This table covers density, formation energy and lattice parameter a for 11 crystals of space group I-42m that contain sulfur. The numbers come from calculations. They were run in UPET 0.3.1 with PET-OMAD-S. The mean atomic mass is not a calculated result. It follows from the formula.

| crystal | mean atomic mass (u) | density (g/cm³) | formation energy (eV/atom) | a (Å) |
|---|---|---|---|---|
| Cd4TeSeS2 | 90.0 | 5.4 | −0.531 | 6.055 |
| MgAg2SnS4 | 60.9 | 4.4 | −0.541 | 5.659 |
| HfCu4S4 | 62.3 | 5.9 | −0.627 | 5.473 |
| ZrZnCu2S4 | 51.5 | 4.4 | −0.813 | 5.424 |
| Zn2InCuS4 | 54.7 | 4.5 | −0.666 | 5.423 |
| GaInCu2S4 | 55.0 | 4.7 | −0.561 | 5.404 |
| Cu2HgSiS4 | 60.5 | 5.4 | −0.445 | 5.400 |
| Cu2ZnSnS4 | 54.9 | 4.7 | −0.490 | 5.371 |
| Zn2GaCuS4 | 49.0 | 4.3 | −0.720 | 5.324 |
| Zn2AlCuS4 | 43.7 | 3.9 | −0.833 | 5.308 |
| TiZnCu2S4 | 46.1 | 4.2 | −0.769 | 5.298 |

The top value of the lattice parameter a belongs to Cd4TeSeS2: 6.055 Å. The bottom value belongs to TiZnCu2S4: 5.298 Å. A larger lattice parameter a mostly goes with a higher mean atomic mass. The link is not strict. An exception is ZrZnCu2S4 compared with Cu2HgSiS4. Its lattice parameter a is larger: 5.424 Å versus 5.400 Å. Its mean atomic mass is lower: 51.5 u versus 60.5 u.